Calculated density and volume per atom of crystals that contain lead

The table lists the density and volume per atom of 8 crystals that contain lead, calculated with SevenNet-l3i5 in SevenNet. The mean atomic mass follows from the chemical formula alone.

| crystal | density (g/cm³) | volume per atom (Å³) | mean atomic mass (u) |
|---|---|---|---|
| Fe2SnPb3 (Fmm2) | 10.93 | 21.568 | 142.00 |
| Pb4SeS3 (Pmmm) | 7.48 | 27.845 | 125.49 |
| CaAlPbBiO6 (F-43m) | 7.45 | 12.904 | 57.92 |
| PbSO3 (Pnma) | 6.15 | 15.515 | 57.45 |
| MgSnPb3S5 (I4mm) | 6.07 | 25.290 | 92.49 |
| BaSrPb2S6 (I-42m) | 4.70 | 29.411 | 83.17 |
| CsPbBr3 (cubic perovskite) | 4.43 | 43.454 | 115.96 |
| CsPbBrCl2 (P4/mmm) | 4.12 | 39.614 | 98.18 |

The volume per atom tends to fall as the density rises across the table. Compared with CaAlPbBiO6, Fe2SnPb3 goes against the tendency. Its density is higher (10.93 g/cm³ against 7.45 g/cm³), but its volume per atom is larger (21.568 Å³ against 12.904 Å³). The higher density of Fe2SnPb3 does not come from a smaller volume per atom, since its volume per atom is the larger one. It comes from heavier atoms. The mean atomic mass is 142.00 u for Fe2SnPb3 and 57.92 u for CaAlPbBiO6. Since density is mass over volume per atom, this settles the comparison. Pb4SeS3 and PbSO3 also depart from the tendency. Although Pb4SeS3 has the higher density of the two (7.48 g/cm³ against 6.15 g/cm³), its volume per atom of 27.845 Å³ is larger than the 15.515 Å³ found for PbSO3. Pb4SeS3 has the larger volume per atom, yet it is the denser of the two. Its atoms are heavier on average, with a mean atomic mass of 125.49 u against 57.45 u for PbSO3. Density is mean atomic mass divided by volume per atom. The heavier atoms therefore account for the difference. The density is almost equal for Pb4SeS3 and CaAlPbBiO6, at 7.48 g/cm³ and 7.45 g/cm³. Their volumes per atom differ clearly, at 27.845 Å³ and 12.904 Å³. The values of volume per atom span from 43.454 Å³ for CsPbBr3 down to 12.904 Å³ for CaAlPbBiO6.